The table lists the elastic constant C12 and density of states near the Fermi level of 11 crystals of space group P3m1, calculated with PBEsol in the unnamed code.

```
crystal	C12 (GPa)	DOS within 0.2 eV of the Fermi level (states/eV per atom)
Ti2MoCN2	158.3	0.461
VGaC2	214.5	0.284
Ge2Sn	34.9	0.069
NbVSi	130.2	0.646
VMoSi2C4	141.5	0.455
Nb3VCN3	219.0	0.416
SnPb7	25.4	0.288
HfAl2W3C2	100.1	0.388
TaNbC	158.5	0.301
Ti3AlN4	160.4	0.607
ZrNbSi	89.1	0.635
```

The table shows no clear relation between the density of states near the Fermi level and the elastic constant C12. For the 6 crystals that contain carbon, the elastic constant C12 averages 165.3 GPa. The rest average 88.0 GPa.

The calculations say nothing about whether each of these crystals can be made. Some of them exist only on paper.